# Crystals that contain vanadium, calculated degree of spin polarisation near the Fermi level and minimum optical phonon frequency

This table holds calculated degree of spin polarisation near the Fermi level and minimum optical phonon frequency for 10 crystals that contain vanadium. The method is r2SCAN, and the program is the unnamed code.

| crystal | structure | degree of spin polarisation (%) | min. optical phonon at Γ (cm⁻¹) |
|---|---|---|---|
| VO2 | P4_2/mnm | 100.00 | −293 |
| VO2 | rutile | 100.00 | −292 |
| VPb2O4 | I4/mmm | 99.76 | −71 |
| VAlCo2 | Heusler | 98.26 | 239 |
| V2Zn5Al | C222 | 94.51 | 69 |
| Ca2VO4 | I4/mmm | 93.04 | 137 |
| V2Zn5In | C222 | 87.52 | 57 |
| V2AlFe3 | P4/mmm | 66.27 | 155 |
| V2Zn5Fe | P-4m2 | 39.41 | 72 |
| NbVC2 | P-6m2 | 10.66 | 280 |

As degree of spin polarisation near the Fermi level rises, minimum optical phonon frequency mostly falls. VAlCo2 and V2Zn5In break the pattern. The degree of spin polarisation near the Fermi level of VAlCo2 is higher (98.26 % against 87.52 %), but its minimum optical phonon frequency is higher (239 cm⁻¹ against 57 cm⁻¹). With almost equal degrees of spin polarisation near the Fermi level, 99.76 % and 98.26 %, VPb2O4 and VAlCo2 still differ clearly in minimum optical phonon frequency: −71 cm⁻¹ against 239 cm⁻¹. Minimum optical phonon frequency ranges from −293 cm⁻¹ for VO2 (P4_2/mnm) to 280 cm⁻¹ for NbVC2. In this table, a frequency below zero marks an imaginary mode and thus a structure that is not stable in this form.